Debye temperature and density of crystals that contain magnesium

These 6 crystals that contain magnesium are listed with their Debye temperature and density, which we calculated with GFN1-xTB in tblite 0.8.0.

```
crystal            elastic Debye temperature (K)  density (g/cm³)
MgGa2O4 (spinel)                           419.8              4.9
MgZnGa4O8 (F-43m)                          400.2              5.2
MgGa2O4 (Imma)                             508.0              5.1
MgGa4CdO8 (F-43m)                          349.7              5.6
MgGa4CdO8 (R3m)                            359.3              5.7
MgGa2O4 (R3m)                              454.8              5.0
```

Looking at Debye temperature, the range runs from 349.7 K for MgGa4CdO8 (F-43m) up to 508.0 K for MgGa2O4 (Imma). A higher density usually comes with a lower Debye temperature here, with some exceptions. The trend fails for MgGa2O4 (Imma) and MgGa2O4 (spinel). MgGa2O4 (Imma) leads in density, 5.1 g/cm³ to 4.9 g/cm³, and yet its Debye temperature of 508.0 K is higher than the 419.8 K of MgGa2O4 (spinel).